Listed below are 8 films that contain lithium with their surface energy and band gap. These are calculated values, obtained with r2SCAN in the unnamed plane-wave code.

| crystal | crystal structure | film | surface energy (J/m²) | band gap (eV) |
|---|---|---|---|---|
| Li2ClF(11-20) | P3m1 | 7.1 Å | 0.07 | 6.38 |
| NaLiCl2(11-20) | R-3m | 11.3 Å | 0.35 | 5.56 |
| Li2Mg(100) | Cmcm | 7.3 Å | 0.62 | 0.00 |
| Li2PtSb(110) | F-43m | 9.0 Å | 0.68 | 0.00 |
| Li4HN(110) | I4_1/a | 3.4 Å | 0.79 | 1.49 |
| Li2GaAu(110) | F-43m | 8.7 Å | 0.87 | 0.00 |
| LiNi2Sn(110) | Heusler | 10.6 Å | 1.11 | 0.00 |
| LiOsO3(11-20) | R-3c | 7.6 Å | 1.46 | 0.00 |

The band gap and the surface energy tend to move in opposite directions: crystals with a larger band gap mostly show a lower surface energy. This does not hold for Li4HN(110) and Li2Mg(100). The band gap of Li4HN(110) is larger, at 1.49 eV against 0.00 eV, but its surface energy is higher, at 0.79 J/m² against 0.62 J/m².